Maximum zone-centre phonon frequency without LO shift, transverse speed of sound, Young's modulus and lattice parameter a of crystals of space group P6_3/mmc that contain tin

Calculated values of maximum zone-centre phonon frequency without LO shift, transverse speed of sound, Young's modulus and lattice parameter a for 7 crystals of space group P6_3/mmc that contain tin follow. All runs used PBEsol in VASP 6.6.1.

\begin{tabular}{lrrrr}
\hline
crystal & max. phonon at Γ, no LO shift (cm⁻¹) & transverse speed of sound (km/s) & Young's modulus (GPa) & a (Å) \\
\hline
SrInSn & 164 & 2.0 & 57.14 & 4.80 \\
Ni2Sn & 262 & 2.1 & 120.32 & 4.23 \\
Ti2Sn & 287 & 3.1 & 165.50 & 4.69 \\
SrAlSn & 289 & 2.6 & 76.92 & 4.60 \\
LiAuSn & 311 & 1.3 & 47.28 & 4.68 \\
Li2MgSn & 368 & 2.8 & 57.46 & 4.80 \\
V2SnC & 695 & 3.3 & 208.31 & 3.08 \\
\hline
\end{tabular}

The Young's modulus tends to be higher where the transverse speed of sound is higher. One exception: Li2MgSn has a higher transverse speed of sound than Ni2Sn (2.8 km/s against 2.1 km/s), while its Young's modulus is lower (57.46 GPa against 120.32 GPa). The transverse speed of sound ranges from 1.3 km/s for LiAuSn to 3.3 km/s for V2SnC.